Listed here are 6 crystals of space group P-1 that contain silver and their lattice parameter b, lattice parameter a and formation energy, each value calculated by GPAW 26.7.0 with PBEsol.

| crystal | b (Å) | a (Å) | formation energy (eV/atom) |
|---|---|---|---|
| Ag4TeO5 | 6.251 | 6.0329 | -0.45 |
| AgSnF6 | 5.315 | 5.2160 | -1.92 |
| Hf4ZnAlGa5Ag | 5.186 | 5.1717 | -0.40 |
| AgGeF6 | 5.179 | 4.9584 | -1.90 |
| Hf4ZnAl2Ga4Ag | 5.195 | 5.1645 | -0.41 |
| Hf4ZnAl4Ga2Ag | 5.204 | 5.1866 | -0.42 |

Crystals with a larger lattice parameter b mostly have a larger lattice parameter a, with some exceptions. Hf4ZnAl2Ga4Ag and Hf4ZnAlGa5Ag go against this: Hf4ZnAl2Ga4Ag has the larger lattice parameter b (5.195 Å against 5.186 Å) but the smaller lattice parameter a (5.1645 Å against 5.1717 Å). Of all entries, Ag4TeO5 has the largest lattice parameter b, 6.251 Å, and AgGeF6 the smallest lattice parameter b, 5.179 Å.